Degree of spin polarisation near the Fermi level and formation energy in a set of crystals that contain vanadium

For 9 crystals that contain vanadium, the table lists the degree of spin polarisation near the Fermi level and formation energy as computed with LDA. I ran all calculations in VASP.

| crystal | structure | degree of spin polarisation (%) | formation energy (eV/atom) |
|---|---|---|---|
| TiVO4 | I-4m2 | 81.0 | −3.0607 |
| VAlO3 | R3c | 100.0 | −2.9464 |
| VAlO3 | cubic perovskite | 100.0 | −2.1859 |
| VAuC2O6 | R-3 | 100.0 | −1.4639 |
| TiVCrN3 | P3m1 | 14.6 | −1.4278 |
| NbVS4 | P-6m2 | 10.1 | −1.1016 |
| MgVN2 | P3m1 | 79.5 | −1.0783 |
| VNiSi | half-Heusler | 64.3 | −0.3696 |
| YV2CoH6 | Amm2 | 4.7 | −0.3120 |

I find a mean degree of spin polarisation near the Fermi level of 95.2 % for the 4 crystals that contain oxygen, and of 34.6 % for all others. Across the table, the formation energy and the degree of spin polarisation near the Fermi level broadly move in opposite directions. An exception: VAlO3 (cubic perovskite) has a higher formation energy than TiVO4 (−2.1859 eV/atom against −3.0607 eV/atom), yet its degree of spin polarisation near the Fermi level of 100.0 % is higher than the 81.0 % of TiVO4.